## Calculated volume per atom and product of resistivity and mean free path of crystals of space group R-3m

We calculated the volume per atom and product of resistivity and mean free path of 8 crystals of space group R-3m with PBE, using VASP 6.6.1, and the results are listed below.

| crystal | volume per atom (Å³) | resistivity × mean free path (×10⁻¹⁶ Ω m²) |
|---|---|---|
| CuMo3 | 15.302 | 6.64 |
| Ti2N | 12.586 | 8.86 |
| AgBi2 | 27.494 | 9.41 |
| HfTaC2 | 11.813 | 10.14 |
| Li3Ga2 | 15.232 | 15.36 |
| CoPtTe2 | 22.559 | 15.46 |
| CoPtO2 | 10.530 | 22.34 |
| HfTiSi2 | 17.776 | 45.15 |

Knowing the product of resistivity and mean free path of one of these crystals tells you little about its volume per atom. The product of resistivity and mean free path of Li3Ga2 (15.36 ×10⁻¹⁶ Ω m²) is very close to that of CoPtTe2 (15.46 ×10⁻¹⁶ Ω m²). Their volume per atom, 15.232 Å³ and 22.559 Å³, is clearly different. The product of resistivity and mean free path ranges from 6.64 ×10⁻¹⁶ Ω m² for CuMo3 up to 45.15 ×10⁻¹⁶ Ω m² for HfTiSi2.